## Static permittivity and Poisson's ratio of crystals that contain magnesium

Calculated static permittivity and Poisson's ratio for 10 crystals that contain magnesium follow. Method: LDA, program: VASP.

```
crystal      structure  static relative permittivity  Poisson's ratio
MgO           P4_2/mnm                           5.5            0.364
MgS        zinc blende                           6.6            0.363
MgTe       zinc blende                           7.8            0.357
MgZn2Se3          Imm2                           9.0            0.335
MgZnGe2O6           R3                          12.1            0.305
MgZnSi2O6           R3                          10.6            0.286
Mg2ZnO3          P-3m1                          12.9            0.260
Mg4CdO5           Immm                          14.4            0.244
MgBe2P2          P-3m1                          16.6            0.235
CaMgFeH6         F-43m                          15.0            0.213
```

The table shows Poisson's ratio falling as static permittivity rises. Crystals with a higher static permittivity mostly have a lower Poisson's ratio. The tendency does not hold for MgZnGe2O6 and MgZnSi2O6. Despite a higher static permittivity (12.1 against 10.6), MgZnGe2O6 has a higher Poisson's ratio, 0.305 against 0.286. MgO has the highest Poisson's ratio, 0.364. CaMgFeH6 has the lowest, 0.213.